Calculated volume per atom, density and minimum direct gap for crystals that contain silver

The table below lists the volume per atom, density and minimum direct gap of 7 crystals that contain silver, all calculated with WC in SIESTA.

| crystal | structure | volume per atom (Å³) | density (g/cm³) | minimum direct gap (eV) |
|---|---|---|---|---|
| NaGa2AgTe4 | I-4 | 32.290 | 5.02 | 0.71 |
| NaAgCl2 | R3m | 27.753 | 3.02 | 2.24 |
| AlGaAg2S4 | I-4 | 21.015 | 4.35 | 1.49 |
| Ag5Cl4F | I4/mmm | 20.182 | 5.76 | 1.32 |
| Cu7AgO4 | R-3m | 12.962 | 6.58 | 0.41 |
| Li7AgO4 | P2/m | 12.687 | 2.40 | 2.42 |
| AlAgO2 | Pna2_1 | 12.642 | 5.48 | 0.99 |

We see no clear link between the volume per atom and the density among these crystals. Throughout, we use the fact that the density of a crystal equals its mean atomic mass over its volume per atom. If the mass is given in u and the volume in Å³, the factor 1.6605 converts the result to g/cm³. The 3 crystals that contain oxygen have a mean volume per atom of 12.764 Å³, the others one of 25.310 Å³.